The table lists the band gap and volume per atom of 7 crystals of space group C222 that contain silicon. All values were calculated with r2SCAN in VASP.

| crystal | band gap (eV) | volume per atom (Å³) |
|---|---|---|
| ZrSi2O6 | 5.588 | 17.1 |
| Ta3Si2Ge4 | 0.000 | 15.5 |
| HfSi2O6 | 5.533 | 16.8 |
| Zr2HfSiO8 | 3.908 | 12.6 |
| W2MoSi6 | 0.000 | 13.3 |
| TiSi2O6 | 4.615 | 15.6 |
| Ti3TaSi8 | 0.000 | 14.1 |

A larger volume per atom usually goes with a larger band gap in this table. The trend fails for Ta3Si2Ge4 against Zr2HfSiO8. Volume per atom: 15.5 Å³ and 12.6 Å³. Band gap: 0.000 eV and 3.908 eV. The band gap of Ta3Si2Ge4 is smaller despite the larger volume per atom. One element changes down a group: TiSi2O6 4.615 eV, ZrSi2O6 5.588 eV, HfSi2O6 5.533 eV. The band gap does not move in one direction throughout.